In the following table, 10 crystals that contain germanium are compared by their density, c-axis phonon-limited resistivity at 300 K, Drude plasma energy and elastic constant C13, each value calculated with PBEsol in the unnamed plane-wave code. It should be kept in mind that such calculations say nothing about whether every one of these crystals can be made. Some exist only on paper.

| crystal | density (g/cm³) | c-axis phonon-limited resistivity at 300 K (μΩ cm) | Drude plasma energy (eV) | C13 (GPa) |
|---|---|---|---|---|
| WMoGeC (P3m1) | 11.864 | 14 | 4.10 | 188.58 |
| PdPtGe (I-4m2) | 12.745 | 4 | 6.78 | 160.82 |
| TiTaV2Ge2 (P4mm) | 8.919 | 40 | 3.70 | 108.93 |
| AlCo2Ge2 (P-3m1) | 7.295 | 15 | 4.05 | 102.35 |
| NbWSi3Ge (P4mm) | 8.430 | 47 | 3.66 | 100.15 |
| TaWSi2Ge2 (P4mm) | 10.733 | 42 | 3.88 | 97.51 |
| VSiGe (P4/nmm) | 6.265 | 17 | 4.51 | 83.85 |
| SrNiGe3 (I4mm) | 6.510 | 25 | 4.84 | 59.00 |
| HfNbGe2 (P4/mmm) | 9.396 | 48 | 4.32 | 39.72 |
| NaZnGe (P4/nmm) | 4.485 | 73 | 4.96 | 29.62 |

A tendency can be seen for the elastic constant C13 to be lower in crystals whose c-axis phonon-limited resistivity at 300 K is higher. For NbWSi3Ge and SrNiGe3 the tendency does not hold. With 47 μΩ cm, the c-axis phonon-limited resistivity at 300 K of NbWSi3Ge is higher than the 25 μΩ cm of SrNiGe3, yet its elastic constant C13, 100.15 GPa, is higher than 59.00 GPa. Likewise, TiTaV2Ge2 has a higher c-axis phonon-limited resistivity at 300 K than VSiGe (40 μΩ cm versus 17 μΩ cm), while its elastic constant C13 is higher, with 108.93 GPa for TiTaV2Ge2 against 83.85 GPa for VSiGe.